Density, mean nearest-neighbour distance and formation energy of crystals of space group P2/m

We calculated the density, mean nearest-neighbour distance and formation energy of 14 crystals of space group P2/m with PBE, using SIESTA, and list them in the table. The mean atomic mass listed here follows from the formula and is not an outcome of the calculations.

| crystal | density (g/cm³) | mean nearest-neighbour distance (Å) | formation energy (eV/atom) | mean atomic mass (u) |
|---|---|---|---|---|
| Ba2Mg3Hf2Co2 | 6.08 | 2.817 | 0.1356 | 91.4 |
| Ag2Au2Pt | 15.52 | 2.881 | -0.0384 | 161.0 |
| LuScF6 | 5.21 | 2.158 | -4.1693 | 41.7 |
| Ag3Pt | 12.40 | 2.808 | 0.0315 | 129.7 |
| TiTaAl8 | 4.40 | 2.792 | -0.0743 | 44.5 |
| Ti2CoRuSi8 | 4.31 | 2.430 | -0.3192 | 40.0 |
| CaLuAl4Ge4 | 4.81 | 2.639 | -0.3831 | 61.3 |
| Zr3Hf3CN5 | 10.15 | 2.278 | -1.8147 | 74.3 |
| TiTaV2O8 | 5.85 | 1.954 | -2.6818 | 38.2 |
| TiTa2VO8 | 7.15 | 1.985 | -2.7733 | 49.1 |
| ZrHf2C3 | 10.49 | 2.334 | -1.0052 | 80.7 |
| CoPd2RuSi8 | 5.43 | 2.383 | -0.2591 | 49.8 |
| Mg5Zn | 2.46 | 2.973 | 0.0010 | 31.2 |
| Mg3CdF8 | 3.67 | 2.050 | -3.2587 | 28.1 |

Crystals with a higher formation energy tend to have a larger mean nearest-neighbour distance as well. TiTaV2O8 and LuScF6 provide a counterexample. The formation energy of TiTaV2O8 is higher (-2.6818 eV/atom against -4.1693 eV/atom), but the mean nearest-neighbour distance of TiTaV2O8 is smaller (1.954 Å against 2.158 Å).